Calculated values of Poisson's ratio and minimum optical phonon frequency are tabulated for 9 crystals of three elements. The method is MACE-MPA-0 and the program MACE 0.3.16.

```
crystal   structure  Poisson's ratio  min. optical phonon at Γ (cm⁻¹)
InTlP2          R3m            0.353                               46
Ba2Cu2O3       C2/m            0.349                               49
YNiCu          Imma            0.345                               79
NbBiO4         Cmmm            0.338                             −175
NbMoN2         Pmma            0.314                               67
Be3HgO4       I-42m            0.304                              141
Sc6VTe2       P-62m            0.302                               77
CrMo7N8        Pmm2            0.284                              103
LuSc2N3        Immm            0.177                              172
```

- Of all the entries, InTlP2 has the highest Poisson's ratio, at 0.353. The lowest is that of LuSc2N3, at 0.177.
- There is a general tendency for the minimum optical phonon frequency to decrease as the Poisson's ratio increases.
- The tendency does not hold for Ba2Cu2O3 and NbBiO4. Although Ba2Cu2O3 has the higher Poisson's ratio of the two (0.349, 0.338), its minimum optical phonon frequency of 49 cm⁻¹ is higher than the −175 cm⁻¹ of NbBiO4.
- The tendency also fails for YNiCu and NbMoN2. Although YNiCu has the higher Poisson's ratio of the two (0.345, against 0.314 for NbMoN2), its minimum optical phonon frequency is higher: 79 cm⁻¹ as opposed to 67 cm⁻¹.
- For the 3 crystals that contain nitrogen, the mean Poisson's ratio is 0.258. The remaining crystals give 0.332.

A negative frequency in the table stands for an imaginary phonon mode, so the structure is not stable in the form considered.